## Results for crystals that contain boron: Young's modulus, transverse speed of sound and mean nearest-neighbour distance

Below are 10 crystals that contain boron. For each, the Young's modulus, transverse speed of sound and mean nearest-neighbour distance were calculated. The calculations used PET-OMat-S in UPET.

\begin{tabular}{lrrr}
\hline
crystal & Young's modulus (GPa) & transverse speed of sound (km/s) & mean nearest-neighbour distance (Å) \\
\hline
ZrTi3B8 (P6/mmm) & 529.3 & 6.9 & 1.968 \\
ZrNbB4 (Immm) & 508.0 & 5.8 & 2.037 \\
ScAl2B5N8 (Cm) & 297.8 & 5.8 & 1.661 \\
VFe7B4 (Cmm2) & 321.0 & 4.2 & 2.151 \\
Mn4BC (Pbcm) & 276.3 & 3.7 & 2.090 \\
Ta3NbB4 (Pm-3m) & 368.9 & 3.6 & 2.302 \\
AlBSb2 (R3m) & 91.8 & 2.8 & 2.409 \\
Hf5NbB4 (P4/m) & 225.4 & 2.7 & 2.275 \\
BaPt2B2 (I4/mmm) & 137.3 & 2.3 & 2.436 \\
Pt4B3 (C2/c) & 161.8 & 1.9 & 2.106 \\
\hline
\end{tabular}

Crystals with a higher transverse speed of sound mostly have a higher Young's modulus as well. ScAl2B5N8 and Ta3NbB4 break the tendency. With 5.8 km/s, the transverse speed of sound of ScAl2B5N8 is higher than the 3.6 km/s of Ta3NbB4. Its Young's modulus, 297.8 GPa, is lower than the 368.9 GPa of Ta3NbB4. In transverse speed of sound, ZrTi3B8 leads the table with 6.9 km/s. Pt4B3 comes last with 1.9 km/s.